## Calculated band gaps for crystals that contain oxygen

The band gaps of 9 crystals that contain oxygen were calculated with HSE12s, using VASP, and are given in the table. Geometries come from an earlier relaxation with HSE06. Mean atomic mass is not a calculated result. It follows from the formula.

```
crystal          band gap (eV)  mean atomic mass (u)
Li2O (Pnma)               7.87                    10
SiO2 (P6_3/mmc)           7.49                    20
SnSiO4 (Pmma)             4.71                    35
SrGeTeO6 (P312)           5.61                    43
SiSn3O8 (P3m1)            4.29                    43
SnO2 (Pa-3)               3.04                    50
SnO2 (fluorite)           2.10                    50
SnO2 (Fd-3m)              4.02                    50
KTlO (C2/m)               1.83                    86
```

Band gap spans from 1.83 eV for KTlO to 7.87 eV for Li2O. On the whole, band gap runs against mean atomic mass: the higher the mean atomic mass, the smaller the band gap, with exceptions. Compare SrGeTeO6 and SnSiO4. SrGeTeO6 has a higher mean atomic mass (43 u vs 35 u), but its band gap is larger: 5.61 eV vs 4.71 eV. The 5 crystals that contain tin have a mean band gap of 3.63 eV, the rest 5.70 eV.